For 9 crystals of space group Cmmm I computed the minimum direct gaps using evGW0@r2SCAN as implemented in VASP. The values are collected below. The crystal structures were relaxed beforehand with r2SCAN, not with the method used here. Mean atomic masses follow from the formulas and are given here only for comparison.

\begin{tabular}{lrr}
\hline
crystal & minimum direct gap (eV) & mean atomic mass (u) \\
\hline
BiSbSeO2 & 1.5 & 88 \\
Hf3GeO8 & 2.9 & 61 \\
Hf3TiO8 & 3.7 & 59 \\
Hf3SnO8 & 3.8 & 65 \\
HfGeO4 & 3.9 & 53 \\
TiSi3O8 & 4.7 & 22 \\
ZrHf3O8 & 5.2 & 63 \\
Si3SnO8 & 6.4 & 28 \\
Si3GeO8 & 7.4 & 24 \\
\hline
\end{tabular}

There is a tendency for the minimum direct gap to be smaller in crystals whose mean atomic mass is higher, but it does not hold for every pair. Hf3SnO8 does not fit this: its mean atomic mass is higher than that of Hf3GeO8 (65 u against 61 u), yet its minimum direct gap is larger (3.8 eV against 2.9 eV). ZrHf3O8 and Hf3TiO8 likewise break the pattern. Of the two, ZrHf3O8 has the higher mean atomic mass, 63 u against 59 u for Hf3TiO8. Even so, the minimum direct gap I obtained for ZrHf3O8, 5.2 eV, is larger than the 3.7 eV of Hf3TiO8.